Values of maximum atomic spin moment and degree of spin polarisation near the Fermi level for crystals that contain copper

Calculations with PBE in FLEUR MaX-R8.1 gave maximum atomic spin moment and degree of spin polarisation near the Fermi level for 9 crystals that contain copper. The table collects the results. Relaxation of the structures was done separately, with PBEsol.

| crystal | max. spin moment of an atom (μB) | degree of spin polarisation (%) |
|---|---|---|
| TiCu (CsCl type) | 0.611 | 4 |
| Ti4FeCuIr2 (R-3m) | 1.023 | 32 |
| ScVCu2 (P4/mmm) | 1.161 | 16 |
| Co2CuRu (Imm2) | 1.418 | 11 |
| CoCuPt (half-Heusler) | 1.924 | 74 |
| FeCu (P4/mmm) | 2.453 | 30 |
| Ca2FeCuO4 (P4/mmm) | 2.616 | 53 |
| Sr2CrCuO4 (P4/mmm) | 2.836 | 67 |
| AlFeCu3Pd3 (P-4m2) | 3.135 | 60 |

- The table shows a tendency. As the degree of spin polarisation near the Fermi level grows, the maximum atomic spin moment mostly grows as well.
- One exception is Ti4FeCuIr2. Its degree of spin polarisation near the Fermi level of 32 % exceeds the 11 % of Co2CuRu. Its maximum atomic spin moment, 1.023 μB, is nevertheless smaller than the 1.418 μB of Co2CuRu.
- CoCuPt and Ca2FeCuO4 form another exception. CoCuPt has the higher degree of spin polarisation near the Fermi level of the two, at 74 % against 53 %. Its maximum atomic spin moment, however, is smaller than that of Ca2FeCuO4, at 1.924 μB against 2.616 μB.